## Calculated values of Debye temperature, formation energy and bulk modulus for crystals of space group C2/m

In the following table you will find 9 crystals of space group C2/m together with their Debye temperature, formation energy and bulk modulus. All of these numbers were calculated with PBEsol in VASP 6.6.1. Keep in mind that some of these crystals exist only on paper, and that these calculations do not show whether all of them can be made.

| crystal | elastic Debye temperature (K) | formation energy (eV/atom) | bulk modulus (GPa) |
|---|---|---|---|
| ScAl3Ga2N6 | 885.0 | -1.0682 | 239.32 |
| Sc5GaN6 | 814.2 | -1.7411 | 215.94 |
| Sc3Ga2N5 | 731.9 | -1.2794 | 211.18 |
| Sc2AlIn3N6 | 613.1 | -0.7649 | 199.02 |
| Mg2TiGeO6 | 647.7 | -2.5570 | 175.64 |
| ScAlO3 | 695.0 | -3.3551 | 163.42 |
| Sr2TaBiO6 | 360.2 | -2.6374 | 136.80 |
| Na2ZnSnO4 | 491.2 | -1.7066 | 108.90 |
| Pb4Te2SeS | 198.2 | -0.4470 | 50.25 |

Of all the crystals here, ScAl3Ga2N6 has the highest Debye temperature (885.0 K), while Pb4Te2SeS has the lowest (198.2 K). As a tendency, the bulk modulus and the Debye temperature rise together in this table. The tendency does not hold for Sc2AlIn3N6 and ScAlO3. The bulk modulus of Sc2AlIn3N6 is 199.02 GPa and that of ScAlO3 is 163.42 GPa, but the Debye temperature of Sc2AlIn3N6, 613.1 K, is lower than the 695.0 K of ScAlO3. If I take the 5 crystals that contain scandium, their Debye temperatures average 747.8 K. For the rest of the table the average is 424.3 K.